**Table of density and volume per atom for crystals of four elements**

The table lists density and volume per atom for 11 crystals of four elements, calculated with rev-vdW-DF2 in Quantum ESPRESSO. The mean atomic mass is taken from the formula, not computed.

```
crystal	structure	density (g/cm³)	mean atomic mass (u)	volume per atom (Å³)
Ge2Bi4Te5Se3	R3m	7.24	133	30.39
PtWTe2Se2	P3m1	9.05	132	24.22
Ti2WMoTe8	P-6m2	7.34	116	26.33
ReW2MoSe8	Pmm2	8.63	107	20.54
NbTl3P2Cl2	Fmm2	5.86	105	29.70
TaSnTe2S2	P-6m2	6.97	103	24.59
NbWSe3S	P3m1	7.31	91	20.67
TaMo3Se4S4	P3m1	6.46	76	19.56
Zr2WSnS8	P3m1	4.81	62	21.33
CaInH2N	P-6m2	2.79	34	20.32
BeCdH2F2	Cmmm	3.59	27	12.45
```

The volume per atom is largest for Ge2Bi4Te5Se3 (30.39 Å³) and smallest for BeCdH2F2 (12.45 Å³). On the whole, the mean atomic mass is higher for crystals whose volume per atom is larger. Not every pair fits. Although the volume per atom of NbTl3P2Cl2 is larger than that of PtWTe2Se2 (29.70 Å³, 24.22 Å³), its mean atomic mass, 105 u, is lower than the 132 u of PtWTe2Se2. Some of these crystals exist only on paper, and calculations of this kind do not show which of them can be made.